# Crystals of space group P6_3/mmc: band gap, minimum optical phonon frequency and maximum zone-centre phonon frequency without LO shift

The band gap, minimum optical phonon frequency and maximum zone-centre phonon frequency without LO shift given here for 6 crystals of space group P6_3/mmc are computed values. They come from PBE calculations carried out with ABINIT. Unlike the other columns, the mean atomic mass is not computed. It is fixed by the composition.

```
crystal	band gap (eV)	mean atomic mass (u)	min. optical phonon at Γ (cm⁻¹)	max. phonon at Γ, no LO shift (cm⁻¹)
CaHCl	3.70	25.51	103	1032.73
CaHBr	3.25	40.33	69	947.77
CaHI	2.71	56.00	53	816.54
NaLiS2	0.88	23.51	-56	471.73
ScN	0.46	29.48	225	496.34
Ge	0.00	72.63	50	276.14
```

The band gap of CaHCl is the largest in this set, at 3.70 eV. At the other end, Ge has a band gap of 0.00 eV. There is a tendency for band gap and maximum zone-centre phonon frequency without LO shift to move in the same direction. Crystals with a larger band gap mostly show a higher maximum zone-centre phonon frequency without LO shift. NaLiS2 and ScN run against this trend. NaLiS2 has the larger band gap (0.88 eV against 0.46 eV). Yet its maximum zone-centre phonon frequency without LO shift is lower, at 471.73 cm⁻¹ against 496.34 cm⁻¹. A negative entry among the phonon frequencies marks an imaginary mode. Such a mode means that this form of the structure is not stable.